## Point defects in crystals that contain nitrogen, calculated outward shift of the neighbours and defect formation energy

Outward shift of the neighbours and defect formation energy were calculated for 20 point defects in crystals that contain nitrogen with PBEsol in VASP 6.6.1 and are collected below.

```
crystal    crystal structure                                               defect  mean outward shift of neighbours (Å)  defect formation energy (eV)
ScInN2                  P2/m    Sc-on-In antisite (site 1 of 2), cell of 24 atoms                                -0.047                        -4.504
Mg2SiSnN4                I-4                  Si-on-Sn antisite, cell of 32 atoms                                -0.270                        -2.894
TiMo3CN3                P3m1    Ti-on-Mo antisite (site 3 of 3), cell of 32 atoms                                -0.006                        -1.756
AlGaAsN                 P3m1    Al-on-Ga antisite (4-fold site), cell of 32 atoms                                -0.063                        -1.446
AlInSbN                  R3m                         Sb vacancy, cell of 27 atoms                                -0.490                         0.331
ScGaIn2N4               P3m1                  In-on-Ga antisite, cell of 32 atoms                                 0.137                         0.691
Hf4BN3                 Pm-3m                          B vacancy, cell of 31 atoms                                 0.030                         0.917
HfTaNbN3              P2_1/m                         Nb vacancy, cell of 23 atoms                                 0.002                         0.966
TaBiSN2                P-6m2                         Bi vacancy, cell of 29 atoms                                 0.345                         2.171
WN                  wurtzite                          W vacancy, cell of 35 atoms                                 0.048                         2.307
ScGaN2                  Imma  N vacancy (next to 3 Ga and 3 Sc), cell of 31 atoms                                -0.006                         2.458
ZrTi3N4                Pm-3m           N vacancy (next to 6 Ti), cell of 31 atoms                                 0.147                         2.582
Sc3In2N5                C2/m            N vacancy (site 1 of 3), cell of 29 atoms                                 0.048                         2.879
Hf2TiCN2               P-3m1                          N vacancy, cell of 23 atoms                                 0.073                         3.209
Ga3PN2                  P3m1     Ga-on-N antisite (site 3 of 4), cell of 36 atoms                                 0.282                         3.794
Ti2CN                   R-3m           Ti vacancy (next to 6 N), cell of 31 atoms                                 0.074                         4.529
InAlN2                    Cm           In vacancy (site 1 of 3), cell of 35 atoms                                 0.120                         6.105
Al2B3N5                   Cm           Al vacancy (site 2 of 2), cell of 29 atoms                                 0.041                         6.857
MgSiN2                 I-42d                   Si-on-N antisite, cell of 32 atoms                                 0.218                         7.723
YSc5N6                 P-3m1           Sc vacancy (site 2 of 3), cell of 35 atoms                                 0.164                         9.860
```

Of all entries, the Bi vacancy in TaBiSN2 has the largest outward shift of the neighbours and the Sb vacancy in AlInSbN the smallest (0.345 Å and -0.490 Å). Where the defect formation energy is higher, the outward shift of the neighbours is mostly larger too. Exception: the Al vacancy in Al2B3N5 has the higher defect formation energy (6.857 eV vs 2.171 eV for the Bi vacancy in TaBiSN2), but its outward shift of the neighbours is smaller (0.041 Å vs 0.345 Å). The N vacancy in ScGaN2 against the In-on-Ga antisite in ScGaIn2N4 is a further case. The defect formation energy of the N vacancy in ScGaN2 is higher (2.458 eV against 0.691 eV), while its outward shift of the neighbours, at -0.006 Å, is smaller than the 0.137 Å found for the In-on-Ga antisite in ScGaIn2N4. Mean outward shift of the neighbours: -0.098 Å for the 4 crystals that contain aluminium, 0.077 Å for the others. Defect energies: neutral defects, atoms exchanged with the pure elements.